This table holds calculated effective electron mass and basal-plane lattice thermal conductivity at 300 K of 12 crystals that contain arsenic. Method: r2SCAN, program: unnamed code.

```
crystal      structure  electron mass (mₑ)  basal-plane lattice thermal conductivity at 300 K (W/(m K))
ZnGeAs2          I-42d                0.04                                                        19.27
AlIn4As5           R3m                0.03                                                        19.74
Ga3In2As2P3        R3m                0.07                                                        22.93
Al2GaIn2As5        R3m                0.07                                                        23.04
AlGa5As2P4        P3m1                0.25                                                        33.09
Ga6As5P           P3m1                0.14                                                        35.86
In2AsP           I-42d                0.04                                                        38.41
Al6Sb2AsP3        P3m1                0.36                                                        39.21
Al3SbAsP          P3m1                0.34                                                        40.80
Ga6AsN5           P31m                0.15                                                        50.45
Al6As5P           P3m1                0.39                                                        67.12
B3SbAsP           P3m1                0.32                                                       192.82
```

Where the effective electron mass is larger, the basal-plane lattice thermal conductivity at 300 K is usually higher too. Compare Ga3In2As2P3 and In2AsP: the effective electron mass is larger for Ga3In2As2P3 (0.07 mₑ, against 0.04 mₑ), but the basal-plane lattice thermal conductivity at 300 K is lower (22.93 W/(m K), against 38.41 W/(m K)).

These results say nothing about whether every listed crystal can be made, and some have never existed outside of paper.